Yttrium vacancies compared by defect formation energy, density of states near the Fermi level, maximum shift of a host atom and outward shift of the neighbours

The table lists defect formation energy, density of states near the Fermi level, maximum shift of a host atom and outward shift of the neighbours for 12 yttrium vacancies. All values were calculated with r2SCAN in VASP.

| crystal | crystal structure | defect | defect formation energy (eV) | DOS within 0.4 eV of the Fermi level (states/eV per atom) | max. shift of a host atom (Å) | mean outward shift of neighbours (Å) |
|---|---|---|---|---|---|---|
| YMg | P-6m2 | Y vacancy (next to 3 Mg and 9 Y), cell of 23 atoms | 0.9 | 0.95 | 1.0 | -0.02 |
| YCI | – | Y vacancy, sheet, cell of 23 atoms | 4.1 | 0.20 | 0.2 | 0.13 |
| YMg2 | P6_3/mmc | Y vacancy, cell of 35 atoms | 2.0 | 0.94 | 0.1 | 0.02 |
| YC2 | I4/mmm | Y vacancy, cell of 23 atoms | 3.6 | 0.21 | 0.1 | 0.06 |
| YNi2B2C | I4/mmm | Y vacancy, cell of 29 atoms | 4.7 | 0.32 | 0.1 | 0.03 |
| YAl2 | cubic Laves | Y vacancy, cell of 23 atoms | 0.4 | 0.42 | 0.2 | 0.01 |
| YB2C2 | P4/mbm | Y vacancy, cell of 39 atoms | 3.2 | 0.12 | 0.1 | 0.01 |
| YAl3 | P6_3/mmc | Y vacancy, cell of 23 atoms | 1.7 | 0.39 | 0.3 | -0.15 |
| YSc2N3 | P-3m1 | Y vacancy, cell of 23 atoms | 9.2 | 0.36 | 0.1 | 0.14 |
| YTiGe | P4/nmm | Y vacancy, cell of 23 atoms | 3.5 | 0.97 | 0.2 | 0.01 |
| YHg | CsCl type | Y vacancy, cell of 31 atoms | 1.8 | 0.76 | 0.2 | 0.06 |
| YB6 | Pm-3m | Y vacancy, cell of 27 atoms | 3.0 | 0.06 | 0.0 | -0.01 |

The largest outward shift of the neighbours belongs to the Y vacancy in YSc2N3 (0.14 Å), and the smallest outward shift of the neighbours to the Y vacancy in YAl3 (-0.15 Å). Crystals with a higher defect formation energy tend to have a larger outward shift of the neighbours. The Y vacancy in YTiGe and the Y vacancy in YHg go against this. The Y vacancy in YTiGe has the higher defect formation energy (3.5 eV against 1.8 eV) but the smaller outward shift of the neighbours (0.01 Å against 0.06 Å). Compare also the Y vacancy in YB2C2 and the Y vacancy in YMg2. The Y vacancy in YB2C2 has the higher defect formation energy: 3.2 eV, while the Y vacancy in YMg2 has 2.0 eV. Its outward shift of the neighbours is nevertheless smaller: 0.01 Å, while the Y vacancy in YMg2 has 0.02 Å.

The energies are for neutral defects, with atoms exchanged with the pure elements.